Birefringence, mean nearest-neighbour distance and static permittivity of crystals of space group I4/m: Calculated Values

The table lists the birefringence, mean nearest-neighbour distance and static permittivity of 6 crystals of space group I4/m, calculated with PBEsol in VASP 6.6.1.

| crystal | birefringence, extraordinary less ordinary index | mean nearest-neighbour distance (Å) | static relative permittivity |
|---|---|---|---|
| Sr2TaInO6 | 0.0282 | 2.12 | 27.3 |
| Mg4ZnO5 | 0.0212 | 2.10 | 12.0 |
| Sr2HfTiO6 | 0.0196 | 2.10 | 57.2 |
| Sr2ZnWO6 | 0.0102 | 2.07 | 28.4 |
| Sr2TaAlO6 | 0.0002 | 2.08 | 24.8 |
| Sr2ZrSnO6 | 0.0322 | 2.17 | 25.9 |

The mean nearest-neighbour distance ranges from 2.07 Å for Sr2ZnWO6 to 2.17 Å for Sr2ZrSnO6. In most pairs, the crystal with the higher birefringence also has the larger mean nearest-neighbour distance. Compare Sr2ZnWO6 with Sr2TaAlO6: the birefringence is 0.0102 against 0.0002, while the mean nearest-neighbour distance is 2.07 Å against 2.08 Å, so Sr2ZnWO6 has the smaller mean nearest-neighbour distance despite the higher birefringence.